# Calculated ionisation energy, electron affinity and band gap for films with (11-20) faces

Here we have 11 films with (11-20) faces, and for each of them the ionisation energy, electron affinity and band gap as calculated with rev-vdW-DF2. The calculations were run in VASP. The geometry of each crystal comes from an earlier relaxation with r2SCAN.

```
crystal          crystal structure             film  ionisation energy (eV)  electron affinity (eV)  band gap (eV)
Ca2TeSe(11-20)                 R3m            9.5 Å                     5.3                     3.1          2.219
GaInP2(11-20)                 P3m1            4.0 Å                     5.8                     3.9          1.839
ZnCdSe2(11-20)                P3m1            6.2 Å                     6.0                     4.2          1.782
InSb(11-20)               wurtzite            4.6 Å                     5.1                     3.8          1.324
Ga3AlAs4(11-20)               P3m1           10.0 Å                     5.3                     4.1          1.276
CdGeO3(11-20)                 R-3c            5.3 Å                     6.4                     5.2          1.201
Si3GeSn2(11-20)               P3m1  8.2 Å, H-capped                     4.7                     3.7          0.995
AlGa2As3(11-20)               P3m1           10.0 Å                     5.2                     4.4          0.792
In2AsP(11-20)                  R3m           10.6 Å                     5.2                     4.4          0.748
ZnCdO2(11-20)                 P3m1           10.1 Å                     5.9                     5.3          0.635
GeC5(11-20)                   P3m1            8.3 Å                     5.1                     4.6          0.503
```

No crystal in the table exceeds ZnCdO2(11-20) in electron affinity, which reaches 5.3 eV there, and none falls below Ca2TeSe(11-20), at 3.1 eV. If we compare the electron affinity with the band gap, the one generally rises as the other falls, though not in every case. The tendency does not always hold. For ZnCdSe2(11-20) the electron affinity is 4.2 eV, for Si3GeSn2(11-20) it is 3.7 eV. The band gap of ZnCdSe2(11-20) is 1.782 eV, which is larger than the 0.995 eV of Si3GeSn2(11-20). CdGeO3(11-20) and In2AsP(11-20) also fail to follow the pattern. The values 5.2 eV and 4.4 eV give CdGeO3(11-20) the larger electron affinity, but CdGeO3(11-20) reaches a band gap of 1.201 eV, which is larger than the 0.748 eV of In2AsP(11-20). The mean electron affinity is 4.9 eV for the 3 crystals that contain cadmium and 4.0 eV for all the others.